Using PBE+D3(BJ) in VASP, we calculated the band gaps of 11 crystals that contain germanium, which the table below summarizes. The geometries entering these calculations had been relaxed with PBE. Mean atomic masses are obtained from the formula and are not results of the calculations.

```json
[
  {"crystal": "Ge3As4", "structure": "P6_3/m", "band gap (eV)": 0.00, "mean atomic mass (u)": 73.9},
  {"crystal": "Si2GeSnC2", "structure": "P3m1", "band gap (eV)": 0.00, "mean atomic mass (u)": 45.3},
  {"crystal": "ZnGeO3", "structure": "R-3", "band gap (eV)": 2.10, "mean atomic mass (u)": 37.2},
  {"crystal": "ZnGeP2", "structure": "I-42d", "band gap (eV)": 1.14, "mean atomic mass (u)": 50.0},
  {"crystal": "Si2GeO6", "structure": "C222", "band gap (eV)": 4.49, "mean atomic mass (u)": 25.0},
  {"crystal": "In2SiGeO7", "structure": "Imma", "band gap (eV)": 1.35, "mean atomic mass (u)": 40.2},
  {"crystal": "ZnCdSiGeO6", "structure": "R3", "band gap (eV)": 2.19, "mean atomic mass (u)": 37.4},
  {"crystal": "SnGeSiC", "structure": "R3m", "band gap (eV)": 0.00, "mean atomic mass (u)": 57.9},
  {"crystal": "SiGe3Pb4C8", "structure": "I-4m2", "band gap (eV)": 0.48, "mean atomic mass (u)": 73.2},
  {"crystal": "CsRbGe2Br6", "structure": "P4/mmm", "band gap (eV)": 0.73, "mean atomic mass (u)": 84.3},
  {"crystal": "GeSnO4", "structure": "P2/c", "band gap (eV)": 1.27, "mean atomic mass (u)": 42.6}
]
```

The mean atomic mass mostly decreases as the band gap increases. CsRbGe2Br6 departs from this trend. Its band gap is larger than that of Si2GeSnC2 (0.73 eV against 0.00 eV), yet its mean atomic mass is higher (84.3 u against 45.3 u). Averaged over the 5 crystals that contain oxygen, the band gap is 2.28 eV, against 0.39 eV for the other crystals.